## Table of mean nearest-neighbour distance, electron affinity and minimum direct gap for films that contain oxygen

We calculated mean nearest-neighbour distance, electron affinity and minimum direct gap for 9 films that contain oxygen. The method was PBE. The program was Quantum ESPRESSO. The results are listed below.

| crystal | crystal structure | film | mean nearest-neighbour distance (Å) | electron affinity (eV) | minimum direct gap (eV) |
|---|---|---|---|---|---|
| Bi4PClO4(010) | C2/m | 3.9 Å | 2.2477 | 3.4 | 1.23 |
| Ca4ZnO5(110) | I4/m | 10.6 Å | 2.2119 | 1.4 | 2.23 |
| Sr2ZrHfO6(001) | P2_1/c | 11.7 Å | 2.1207 | 2.1 | 3.65 |
| In2O3(0001) | R-3c | 7.4 Å | 2.0887 | 5.1 | 1.55 |
| Zn2CdO3(100) | C2 | 15.3 Å | 2.0078 | 5.1 | 0.57 |
| LiGaO2(110) | P4/mmm | 8.5 Å | 1.9722 | 4.9 | 1.10 |
| HfTiO4(100) | Pmn2_1 | 3.9 Å | 1.8441 | 3.3 | 4.28 |
| KCaCO3F(11-20) | P-6m2 | 10.3 Å | 1.7816 | 1.7 | 3.99 |
| KClO4(001) | – | 7 Å, O at the surface | 1.7024 | 1.9 | 5.51 |

The electron affinities mostly run against the minimum direct gaps. A crystal with a larger minimum direct gap usually has a smaller electron affinity. HfTiO4(100) and Ca4ZnO5(110) are one exception to this. The minimum direct gap of HfTiO4(100) is larger (4.28 eV against 2.23 eV). Its electron affinity is larger (3.3 eV against 1.4 eV).